## Point defects in crystals that contain boron: gap between filled and empty levels, maximum shift of a host atom, outward shift of the neighbours and defect formation energy

This table contains 10 point defects in crystals that contain boron and their gap between filled and empty levels, maximum shift of a host atom, outward shift of the neighbours and defect formation energy, each calculated with PBEsol in Quantum ESPRESSO 7.5.

| crystal | crystal structure | defect | gap between filled and empty levels (eV) | max. shift of a host atom (Å) | mean outward shift of neighbours (Å) | defect formation energy (eV) |
|---|---|---|---|---|---|---|
| BAsO4 | I-4 | As-on-B antisite, cell of 30 atoms | 2.7 | 0.8 | 0.31 | 5.21 |
| BaAlBO3F2 | P-62c | Al vacancy, cell of 47 atoms | 0.2 | 0.3 | 0.25 | 12.51 |
| AlBN2 | P3m1 | B vacancy (site 2 of 2), −2% biaxial strain in the (0001) plane, cell of 31 atoms | 0.0 | 0.3 | 0.21 | 7.06 |
| Al5BN6 | R3 | Al vacancy (site 2 of 3), cell of 47 atoms | 0.5 | 0.3 | 0.19 | 8.25 |
| Ga2B3N5 | Cm | N vacancy (site 2 of 5), cell of 29 atoms | 0.0 | 0.3 | 0.15 | 2.86 |
| BN | wurtzite | N vacancy, +1.5% biaxial strain in the (0001) plane, cell of 35 atoms | 0.0 | 0.1 | 0.06 | 5.45 |
| GaBP2 | P3m1 | P-on-Ga antisite (site 1 of 2), cell of 32 atoms | 0.0 | 0.1 | 0.04 | 1.79 |
| B5SbAs4 | R3m | B vacancy (site 3 of 5), cell of 29 atoms | 0.0 | 0.1 | -0.05 | 2.24 |
| B2PN | R3m | N-on-P antisite, cell of 52 atoms | 0.4 | 0.3 | -0.25 | -2.16 |
| B3PN2 | Cm | N vacancy (site 3 of 4), cell of 35 atoms | 0.0 | 1.5 | -0.35 | 2.98 |

In most cases, a larger outward shift of the neighbours goes with a higher defect formation energy. The tendency does not hold for the As-on-B antisite in BAsO4 and the Al vacancy in Al5BN6. The outward shift of the neighbours of the As-on-B antisite in BAsO4 is larger, 0.31 Å against 0.19 Å, but its defect formation energy, 5.21 eV, is lower than that of the Al vacancy in Al5BN6, 8.25 eV. For the 3 crystals that contain phosphorus, the mean outward shift of the neighbours is -0.19 Å. For the remaining crystals it is 0.16 Å. Neutral defects are assumed throughout. The reference for exchanged atoms is the pure elements.